Computed net spin moments per atom of crystals of four elements

We calculated net spin moments per atom for 9 crystals of four elements. The method was r2SCAN and the program was the unnamed code. The results are collected in the table below. These results rest on structures relaxed with PBE, which is another method than the one used here. Keep in mind that the mean atomic mass is fixed by the formula. It is not an outcome of the calculations.

\begin{tabular}{lrr}
\hline
crystal & net moment per atom (μB) & mean atomic mass (u) \\
\hline
ZrMn2WO8 (Amm2) & 0.67 & 43 \\
ZrVCr4C4 (C2/m) & 0.50 & 40 \\
HfRuPb2O6 (P4/mmm) & 0.22 & 79 \\
Sr2NiTeO6 (P4/mcc) & 0.19 & 46 \\
TiAl2CoPt2 (Amm2) & 0.17 & 92 \\
ZrTi2PbO6 (P4/mmm) & 0.17 & 49 \\
Cs4CrPtF12 (R-3m) & 0.11 & 56 \\
Al3In2CuO8 (Cm) & 0.01 & 36 \\
CaCdCoAs2 (I-4m2) & 0.00 & 72 \\
\hline
\end{tabular}

For the net spin moment per atom, the two ends of the range are ZrMn2WO8 and CaCdCoAs2. ZrMn2WO8 sits at the top with 0.67 μB, and CaCdCoAs2 sits at the bottom with 0.00 μB. The net spin moment per atom and the mean atomic mass show no clear relation in this table. It helps to look at a subset. Among the crystals, 3 contain zirconium. Their mean net spin moment per atom is 0.45 μB, against 0.12 μB for the remaining ones.